## Calculated net spin moment per atom and density of states near the Fermi level of films with (110) faces

This table holds calculated net spin moment per atom and density of states near the Fermi level for 12 films with (110) faces. I ran the calculations in SIESTA at the LDA level. I had relaxed the crystal structures with PBEsol before these calculations.

```
crystal        crystal structure    film  net moment per atom (μB)  DOS within 0.2 eV of the Fermi level (states/eV per atom)
Al2CoAg(110)              P4/mmm   4.0 Å                       0.0                                                        0.7
FeCo(110)              CsCl type  11.9 Å                       2.2                                                        0.7
Fe3NiB2(110)                Fmm2   5.4 Å                       1.1                                                        0.8
NbFeCoSi(110)              F-43m   4.1 Å                       0.0                                                        0.9
Fe2PdPt(110)                Pmmm   4.3 Å                       1.7                                                        0.9
Fe2Ni(110)                  Cmme   3.5 Å                       2.0                                                        1.1
NiCu3Ru(110)                I4mm   7.1 Å                       0.2                                                        1.2
Fe(110)                      bcc   5.9 Å                       2.5                                                        1.2
Fe2NiPt(110)                Pmmm   4.2 Å                       1.8                                                        1.2
AlFe(110)              CsCl type   6.2 Å                       0.7                                                        1.3
Ni(110)                      fcc   7.3 Å                       0.7                                                        1.9
Ni3Pd(110)                  Pmmm   6.2 Å                       0.6                                                        1.9
```

A mean net spin moment per atom of 1.5 μB is found for the 8 crystals that contain iron, against 0.4 μB for the remaining ones. Knowing the net spin moment per atom of a crystal in this table tells little about its density of states near the Fermi level.